### Crystals that contain aluminium: volume per atom, band gap and density

Here are 10 crystals that contain aluminium with their volume per atom, band gap and density. These values come from LDA calculations run in CP2K.

```
crystal     structure  volume per atom (Å³)  band gap (eV)  density (g/cm³)
AlCuO2           P4mm                  10.1          0.000             5.06
Al3InN4         P-43m                  11.3          2.773             4.62
ScAl2N3          P3m1                  11.4          2.838             3.43
Al2InBP4          R3m                  19.0          0.347             3.32
Al7SbAs6        I-4m2                  23.1          1.208             3.90
Al4SbAs3        P-43m                  23.8          0.775             3.97
Al3SbAs2         Imm2                  24.2          1.099             4.03
Al2In2SbP3       Amm2                  24.3          0.587             4.26
AlSbAsP          P3m1                  26.2          0.000             4.04
Al4InSb5          R3m                  29.4          0.849             4.70
```

For these crystals, knowing the band gap doesn't tell you much about the volume per atom. If you sort by volume per atom, Al4InSb5 comes out on top with 29.4 Å³ and AlCuO2 at the bottom with 10.1 Å³. One thing to watch: band gaps from LDA usually fall short of measured ones. Keep in mind that calculations like these do not tell you whether all of these crystals can be made. Some of them exist only on paper.